## Films that contain nickel: calculated net spin moment per atom, work function and density of states near the Fermi level

Below are 15 films that contain nickel with their net spin moment per atom, work function and density of states near the Fermi level, as calculated using SIESTA 5.4.2 with PBE. Relaxation of the crystal structures had been carried out with PBEsol beforehand.

| crystal | crystal structure | film | net moment per atom (μB) | work function (eV) | DOS within 0.2 eV of the Fermi level (states/eV per atom) |
|---|---|---|---|---|---|
| NiPt(11-20) | R-3m | 9.4 Å | 0.57 | 4.653 | 1.53 |
| FeNi(10-10) | R-3m | 5.0 Å | 1.80 | 4.171 | 1.04 |
| CoNiPd(110) | I4mm | 3.7 Å | 1.03 | 4.586 | 1.34 |
| Fe2CoNiB2(110) | Fmm2 | 5.3 Å | 0.97 | 4.296 | 0.77 |
| FeNi3(100) | Pmmn | 6.0 Å | 1.22 | 4.736 | 1.15 |
| MnGaNi2(100) | I4/mmm | 7.5 Å | 1.06 | 4.226 | 0.74 |
| Co2NiPd(110) | Pmmm | 4.2 Å | 1.19 | 4.937 | 1.21 |
| CoNiCu(110) | I4mm | 8.7 Å | 0.79 | 4.512 | 0.98 |
| MnCoNiPd(110) | Pmm2 | 4.2 Å | 1.67 | 4.554 | 1.06 |
| Ni3Pd2(001) | – | 9 Å, Pd at the surface | 0.49 | 5.047 | 1.49 |
| NiPd(11-20) | R-3m | 5.3 Å | 0.57 | 4.443 | 1.72 |
| MnNi(110) | CsCl type | 10.1 Å | 2.18 | 4.400 | 0.60 |
| CoNiRu2(110) | Pmmm | 8.4 Å | 0.37 | 4.937 | 1.37 |
| MnCoNiPt(110) | Pmm2 | 6.4 Å | 1.65 | 4.775 | 1.04 |
| Ni2Pt(10-11) | P-3m1 | 10.7 Å | 0.56 | 4.674 | 1.58 |

The highest density of states near the Fermi level in the table belongs to NiPd(11-20) (1.72 states/eV per atom), the lowest to MnNi(110) (0.60 states/eV per atom). Density of states near the Fermi level and net spin moment per atom tend to move in opposite directions here, with some exceptions.

One exception: FeNi3(100) has the higher density of states near the Fermi level (1.15 states/eV per atom against 0.77 states/eV per atom for Fe2CoNiB2(110)), yet its net spin moment per atom (1.22 μB) is larger than that of Fe2CoNiB2(110) (0.97 μB). For the 4 entries that contain manganese, the mean density of states near the Fermi level comes to 0.86 states/eV per atom. For the rest it is 1.29 states/eV per atom.